We calculate the change in volume per atom and distance to the site's neighbours of 19 point defects in crystals that contain indium with SevenNet-0+D3(BJ), using SevenNet, and collect the results below.

```
crystal	crystal structure	defect	change in volume (%)	mean distance to neighbours (Å)
ScAlIn2O6	P-6m2	F-doped, cell of 30 atoms	1.2	1.909
Al2InN3	P3m1	11.1% Sn	0.0	2.057
In2SeS	P-6m2	Te-doped, cell of 32 atoms	1.1	2.809
GaInSb2	P-4m2	25% Cd	-0.9	2.779
GaInN2	R3m	12.5% S	6.6	2.372
In2Si2O7	C2/m	Te-doped, cell of 55 atoms	0.4	2.219
GaIn3Te2Se2	P3m1	As-doped, cell of 32 atoms	-0.1	2.521
GaIn3Se4	P3m1	8.33% Ge	-1.5	2.506
AlIn5Sb6	Cm	6.67% Cd	-0.4	2.796
Ga7InP8	I-4m2	Se-doped, cell of 32 atoms	0.9	2.528
AlGa2In3N6	P3m1	O-doped, cell of 48 atoms	-0.1	2.132
Sc2GaInN4	P2_1/m	Cd-doped, cell of 32 atoms	2.2	2.327
ScAl2InO6	P-3m1	Ge-doped, cell of 30 atoms	1.6	1.893
GaIn2Sb3	Imm2	Sn-doped, cell of 30 atoms	1.8	2.877
InBi3Se6	Cm	Ti-doped, cell of 30 atoms	-2.6	2.609
InSe	R3m	S-doped, cell of 28 atoms	-1.0	2.537
InSb	wurtzite	5.56% Pb	0.9	2.973
Sc2AlInO6	R3	Mo-doped, cell of 40 atoms	-0.7	2.168
In4Te2SeS	P3m1	As-doped, cell of 32 atoms	0.5	2.635
```

InSb with 5.56% Pb tops the table in distance to the site's neighbours with 2.973 Å. Ge-doped ScAl2InO6 sits at the bottom with 1.893 Å. The distance to the site's neighbours gives no useful indication of the change in volume per atom here.